Crystals of two elements and their refractive index and band gap

The refractive index and band gap were calculated for 12 crystals of two elements. The method is PBEsol. The program is Quantum ESPRESSO 7.5. The structures come from an earlier relaxation with PBE. The calculations do not give the mean atomic mass. The formula does.

\begin{tabular}{lrrrr}
\hline
crystal & structure & mean atomic mass (u) & long-wavelength refractive index & band gap (eV) \\
\hline
TlCl & rock salt & 119.91 & 2.036 & 2.43 \\
HfO2 & I4\_1/amd & 70.16 & 2.015 & 4.48 \\
LiI & wurtzite & 66.92 & 1.787 & 4.21 \\
La2O3 & P-3m1 & 65.16 & 2.192 & 3.79 \\
CaCl2 & Pnnm & 36.99 & 1.669 & 5.25 \\
NaCl & rock salt & 29.22 & 1.592 & 4.85 \\
NaF & rock salt & 20.99 & 1.373 & 5.95 \\
MgF2 & rutile & 20.77 & 1.425 & 6.70 \\
AlN & P6\_3/mmc & 20.49 & 2.161 & 3.19 \\
Si3N4 & I-43d & 20.04 & 2.182 & 3.92 \\
SiC2 & P3m1 & 17.37 & 2.668 & 1.19 \\
BN & wurtzite & 12.41 & 2.156 & 4.98 \\
\hline
\end{tabular}

Crystals with a larger band gap mostly have a lower refractive index. One exception is Si3N4. It has a larger band gap than TlCl (3.92 eV against 2.43 eV), but a higher refractive index (2.182 against 2.036).